**Table of change in volume per atom and distance to the site's neighbours for nitrogen-doped crystals that contain oxygen**

We calculated the change in volume per atom and distance to the site's neighbours of 12 nitrogen-doped crystals that contain oxygen with PBEsol in the unnamed plane-wave code. The results are collected in the table.

| crystal | crystal structure | defect | change in volume (%) | mean distance to neighbours (Å) |
|---|---|---|---|---|
| GaCuO2 | P6_3/mmc | N-doped, cell of 32 atoms | 0.401 | 1.9105 |
| Cs2O | Pnnm | N-doped, cell of 24 atoms | 0.616 | 2.8496 |
| HfSiO4 | P-6m2 | N-doped, cell of 36 atoms | 0.616 | 1.7051 |
| SiO2 | P3_221 | N-doped, cell of 27 atoms | 0.674 | 1.7071 |
| MgZn3O4 | P-4m2 | N-doped, cell of 32 atoms | -0.107 | 1.9312 |
| BaTi2PbO6 | I4mm | N-doped, cell of 40 atoms | 0.840 | 2.0074 |
| Re3MoO12 | P4/mmm | N-doped, cell of 32 atoms | 0.528 | 1.8756 |
| RuO2 | Pa-3 | N-doped, cell of 48 atoms | 0.103 | 1.9163 |
| RuWO4 | P-42_1m | N-doped, cell of 24 atoms | 0.049 | 1.9012 |
| BaRuO3 | R-3m | N-doped, cell of 30 atoms | 0.116 | 1.7882 |
| Os3Sn15O14 | Cm | N-doped, cell of 32 atoms | 0.064 | 2.0353 |
| Sc2O3 | C2/m | N-doped, cell of 30 atoms | 0.592 | 2.1561 |

A plot of the change in volume per atom against the distance to the site's neighbours would show no clear trend for this set. Crystals that contain ruthenium, 3 in this table, reach a mean change in volume per atom of 0.089 %. The remaining crystals have a mean of 0.469 %. A similar distance to the site's neighbours does not imply a similar change in volume per atom: N-doped Re3MoO12 and N-doped RuWO4 have 1.8756 Å and 1.9012 Å in the first, but 0.528 % and 0.049 % in the second.